The table below lists the minimum direct gap, mean nearest-neighbour distance, effective electron mass and formation energy of 6 crystals that contain zinc, which I calculated with PBEsol in VASP 6.6.1.

```
crystal	structure	minimum direct gap (eV)	mean nearest-neighbour distance (Å)	electron mass (mₑ)	formation energy (eV/atom)
ZnF2	rutile	3.368	2.03	0.423	-2.30
Mg3ZnO4	Cmmm	3.342	2.10	0.301	-2.47
Zn2SnF6	P-62m	3.247	2.09	0.477	-2.19
ZnTeH4N2	P2_1	2.249	1.36	0.419	-0.27
ZnGeN2	I-42d	1.601	1.91	0.171	-0.34
Zn5HgSe6	Pm	0.586	2.45	0.063	-0.57
```

The data show a positive link between minimum direct gap and effective electron mass, although some crystals may not follow it. An example against the trend: ZnF2 has a larger minimum direct gap than Zn2SnF6, 3.368 eV compared with 3.247 eV, and still a smaller effective electron mass, 0.423 mₑ compared with 0.477 mₑ. No crystal in the table exceeds ZnF2 in minimum direct gap (3.368 eV), and none falls below Zn5HgSe6 (0.586 eV).